For this table we took 9 crystals of space group Pm-3m and ran PET-OMAD-S calculations in UPET to get their Young's modulus, elastic constant C44, minimum optical phonon frequency and elastic constant C12.

```
crystal	Young's modulus (GPa)	C44 (GPa)	min. optical phonon at Γ (cm⁻¹)	C12 (GPa)
Ti3AlGe	90.45	9.12	-107	12.8
Lu3ZrP4	118.61	26.93	49	22.8
Sr3SbN	102.23	41.52	78	18.3
ScRh3B	243.58	73.33	134	110.8
YRh3C	212.02	74.14	134	145.7
Sc3TlC	191.51	78.75	118	42.2
HfTa3CN3	390.25	100.48	-93	123.7
ZrHf3N4	387.40	115.97	142	106.7
Mg3ZnO4	279.28	135.35	191	114.6
```

HfTa3CN3 stood out with the highest Young's modulus of the set, 390.25 GPa, and Ti3AlGe with the lowest Young's modulus, 90.45 GPa. When we lined up elastic constant C44 against Young's modulus, the crystals with a higher elastic constant C44 mostly had a higher Young's modulus too, though not in every case. An exception we marked was Sc3TlC. Its elastic constant C44 of 78.75 GPa was higher than the 73.33 GPa of ScRh3B, but its Young's modulus of 191.51 GPa came out lower than the 243.58 GPa of ScRh3B. We grouped together the 3 crystals that contain nitrogen. Their Young's modulus averaged 293.29 GPa, while the other crystals averaged 189.24 GPa. In the table we put up, a negative frequency stood for an imaginary one, and that meant the structure was not stable in this form.